For 13 point defects in crystals that contain germanium I calculated the change in volume per atom and distance to the site's neighbours with optB88-vdW, using CP2K 2026.2. The results are in the table.

```
crystal,crystal structure,defect,change in volume (%),mean distance to neighbours (Å)
SiGe2,C2/m,"Sb-doped, cell of 24 atoms",3.8,2.67
SiGeSn2,Pmm2,"6.25% As, +0.5% biaxial strain in the (001) plane",-0.4,2.65
GeSn6C5,P3m1,16.7% Ga,-3.5,2.11
Ge,I4_1/amd,"3.12% As, +0.5% biaxial strain in the (001) plane",0.8,2.55
Si5Ge,C2/m,"Sb-doped, cell of 24 atoms",1.7,2.60
BaPtGe,P2_13,25% K,-0.6,3.85
Si3Ge8Sn5,Pm,6.25% P,-0.3,2.58
GeSn,P3m1,"Si-doped, cell of 24 atoms",-0.8,2.56
Si7Ge3,Imm2,6.67% As,-0.2,2.49
BaAg2Ge2,I4/mmm,25% Ga,0.0,2.71
Si3Ge5,Cm,8.33% P,0.4,2.47
Si2Ge,Pm,"B-doped, cell of 24 atoms",-3.4,2.14
GeSnO4,Cmmm,"Bi-doped, cell of 24 atoms",7.1,2.19
```

Plotting the change in volume per atom against the distance to the site's neighbours for these crystals gave no clear pattern. Of all the crystals in the table, BaPtGe with 25% K came out with the largest distance to the site's neighbours, 3.85 Å, while GeSn6C5 with 16.7% Ga came out with the smallest distance to the site's neighbours, 2.11 Å.